The table below lists the elastic constant C11, elastic constant C13 and shear modulus of 13 crystals of space group P4/mmm that contain nitrogen. I calculate all values with SevenNet-0 in SevenNet 0.13.0.

```
crystal	C11 (GPa)	C13 (GPa)	shear modulus (GPa)
Ti2CN	475.9	128.3	159.22
HfTiN2	444.0	122.5	115.06
Hf2CN	413.4	137.6	129.78
ZrVN2	398.7	177.2	71.45
ZrHfN2	394.5	166.7	98.57
Zr2CN	393.2	126.0	124.81
Sc2GaInN4	333.1	138.7	106.90
Ni2Cu2N	328.5	154.3	52.72
YScN2	321.8	121.5	99.91
Zr2SN	259.0	116.6	51.39
Fe2CoRhN	240.2	130.9	43.87
Mg6Cd2CN	103.6	49.5	26.41
Sr6SeCN2	87.8	18.8	26.18
```

As a rule, though not a strict one, a crystal with a higher elastic constant C11 also has a higher shear modulus. Compare ZrVN2 with Sc2GaInN4. The elastic constant C11 is 398.7 GPa for ZrVN2 and 333.1 GPa for Sc2GaInN4. The shear modulus is 71.45 GPa and 106.90 GPa. So ZrVN2 has the higher elastic constant C11 and yet the lower shear modulus. Nearly the same elastic constant C11, 398.7 GPa for ZrVN2 and 393.2 GPa for Zr2CN, comes here with clearly different values of shear modulus: 71.45 GPa and 124.81 GPa.